This table covers 8 silicon vacancies in crystals that contain nitrogen. It shows the gap between filled and empty levels and outward shift of the neighbours of each. The values were computed with r2SCAN, using VASP.

```
crystal       crystal structure                                      defect  gap between filled and empty levels (eV)  mean outward shift of neighbours (Å)
Si5GeN8                      Cc  Si vacancy (site 3 of 5), cell of 27 atoms                                       0.0                                  0.36
Zr3Si3N8                     R3                Si vacancy, cell of 27 atoms                                       0.7                                  0.47
Si3Ge3N8                    P-6                Si vacancy, cell of 27 atoms                                       0.0                                  0.13
Si2N2O                   Cmc2_1                Si vacancy, cell of 29 atoms                                       0.9                                  0.14
HfSi3Ge2N8                   C2  Si vacancy (site 1 of 2), cell of 27 atoms                                       1.0                                 −0.45
BaSi6N8O                   Imm2  Si vacancy (next to 4 N), cell of 31 atoms                                       0.5                                  0.15
Si3Ge2SnN8                   C2  Si vacancy (site 2 of 2), cell of 27 atoms                                       0.5                                  0.12
HfSi2Ge2SnN8                 P1  Si vacancy (site 2 of 2), cell of 27 atoms                                       0.7                                  0.28
```

No clear link between the gap between filled and empty levels and the outward shift of the neighbours appears in this table.